For 11 crystals of two elements we calculated band gap, formation energy and density with PBEsol+D3(BJ), using SIESTA, and collected the results in the table.

```
crystal    structure  band gap (eV)  formation energy (eV/atom)  density (g/cm³)
Li2O          rutile          3.522                      -1.947              1.8
Si3N4         P6_3/m          4.057                      -1.468              3.2
Al2O3            R3m          4.204                      -3.073              3.8
RbF        rock salt          5.797                      -2.964              4.1
SrF2        fluorite          7.094                      -4.220              4.5
CdF2          rutile          2.845                      -2.163              5.5
Sn3N4         P6_3/m          0.000                       0.051              5.9
Ga2O3           R-3c          2.583                      -2.017              6.4
CdF2          P3_121          1.966                      -2.056              6.6
Ga2O3           Cmcm          1.308                      -1.796              6.8
InN      zinc blende          0.000                      -0.194              6.9
```

The formation energy ranges from -4.220 eV/atom for SrF2 up to 0.051 eV/atom for Sn3N4. There is a tendency for the band gap to be smaller in crystals whose formation energy is higher. An exception appears with Si3N4 (formation energy -1.468 eV/atom, band gap 4.057 eV) and CdF2 (P3_121) (formation energy -2.056 eV/atom, band gap 1.966 eV): the crystal with the higher formation energy, Si3N4, has the larger band gap. The 3 crystals that contain nitrogen have a mean formation energy of -0.537 eV/atom. The others average -2.530 eV/atom.